# Calculated band gap and formation energy of crystals of space group R3m that contain lead

The table below lists the band gap and formation energy of 6 crystals of space group R3m that contain lead, calculated with PBE in Quantum ESPRESSO 7.5. The mean atomic mass is derived from the formula alone and does not come from the calculations.

| crystal | band gap (eV) | mean atomic mass (u) | formation energy (eV/atom) |
|---|---|---|---|
| SiPb3 | 0.000 | 162.4 | 0.3955 |
| SiGe2Pb | 0.000 | 95.1 | 0.2364 |
| Ge2Sn3Pb9 | 0.000 | 169.0 | 0.2194 |
| CdPbTe2 | 0.875 | 143.7 | -0.3308 |
| SnPb6Te6Se | 0.585 | 157.6 | -0.4153 |
| Zn5Pb2SeS6 | 0.667 | 72.3 | -0.6225 |

The formation energy and the band gap tend to move in opposite directions: where the formation energy is higher, the band gap is mostly smaller. The tendency does not hold for CdPbTe2 and SnPb6Te6Se. Although the formation energy of CdPbTe2 is higher (-0.3308 eV/atom, compared with -0.4153 eV/atom), its band gap of 0.875 eV is larger than the 0.585 eV of SnPb6Te6Se.